Films with (010) faces that contain nitrogen: calculated electron affinity, band gap and ionisation energy

Using VASP 6.6.1, we computed the electron affinity, band gap and ionisation energy of 11 films with (010) faces that contain nitrogen at the r2SCAN level. The results are listed in the table. The geometries underlying these results were relaxed with PBEsol in a preceding step.

```
crystal             crystal structure                     film  electron affinity (eV)  band gap (eV)  ionisation energy (eV)
ZnGeN2(010)                    P2_1/c                   15.9 Å                   4.233            1.8                    6.05
Zr3Si3Br2N6F4(010)                  –   7 Å, Br at the surface                   2.857            3.2                    6.04
Al2GaInN4(010)                      –  12 Å, Ga at the surface                   4.016            1.7                    5.74
InAlN2(010)                    Pna2_1                    6.6 Å                   4.057            1.7                    5.73
MgSiN2(010)                    Pna2_1                   12.9 Å                   2.178            3.5                    5.71
GeSnN2(010)                      Ima2                    7.7 Å                   3.309            1.5                    4.86
Al5InN6(010)                     C2/m                    8.9 Å                   4.009            0.6                    4.60
Sc2GaN3(010)                     Immm                    8.9 Å                   2.822            1.3                    4.16
ScAlN2(010)                      Pmmn                   10.9 Å                   2.627            1.5                    4.13
ScAl2InN4(010)                      –  12 Å, Sc at the surface                   2.075            1.6                    3.67
Y2Sc3N5(010)                     Immm                    7.0 Å                   2.856            0.6                    3.42
```

- A larger band gap is, for most of the crystals, accompanied by a higher ionisation energy.
- For ScAl2InN4(010) and Al5InN6(010) the trend is reversed: ScAl2InN4(010) has the larger band gap of the two (1.6 eV against 0.6 eV), while its ionisation energy is lower (3.67 eV against 4.60 eV).
- A further exception concerns MgSiN2(010) and ZnGeN2(010): MgSiN2(010) has the larger band gap (3.5 eV against 1.8 eV), yet its ionisation energy of 5.71 eV is lower than the 6.05 eV found for ZnGeN2(010).